I calculated the formation energy, volume per atom and density of states near the Fermi level of 12 crystals that contain tantalum with optB88-vdW, using CP2K 2026.2, and the values are collected in the table below. The column with the mean atomic mass is taken from the formula, not from the calculations.

```
crystal	structure	mean atomic mass (u)	formation energy (eV/atom)	volume per atom (Å³)	DOS within 0.2 eV of the Fermi level (states/eV per atom)
TaW3	Ama2	183.12	0.0460	16.8	0.7
Ta5Nb	Pmmm	166.28	0.1661	18.5	1.1
HfTaSi	P4/nmm	129.17	-0.5996	17.9	0.4
TaPt2Se6	C2/m	116.10	-0.4522	23.0	0.5
TaReSe4	P-6m2	113.84	-0.4734	22.0	0.8
TaSeS	R3m	97.33	-1.0762	21.2	0.8
TaVSi	P4/nmm	86.66	-0.1310	15.7	0.8
TiTa2N3	P-6	75.30	-1.5972	11.2	0.3
TaNb2N3	Amm2	68.13	-1.3986	11.0	0.1
TaVC2	P4/mmm	63.98	-0.6425	10.3	0.5
TiTaC2	P4/mmm	63.21	-0.9679	10.7	0.3
Ti2TaNbN4	Pmm2	53.20	-1.6451	10.2	0.4
```

As far as I can see, volume per atom and mean atomic mass tend to rise together here. I'd point out TaReSe4 and TaW3 as a counterexample. TaReSe4 has a volume per atom of 22.0 Å³ and TaW3 one of 16.8 Å³, while their mean atomic masses are 113.84 u and 183.12 u, so the mean atomic mass of TaReSe4 is lower. TaPt2Se6 is another exception: its volume per atom is larger than that of Ta5Nb (23.0 Å³ against 18.5 Å³), yet its mean atomic mass is lower (116.10 u against 166.28 u). If I take only the 3 crystals that contain selenium, the volume per atom averages 22.1 Å³. The others average 13.6 Å³.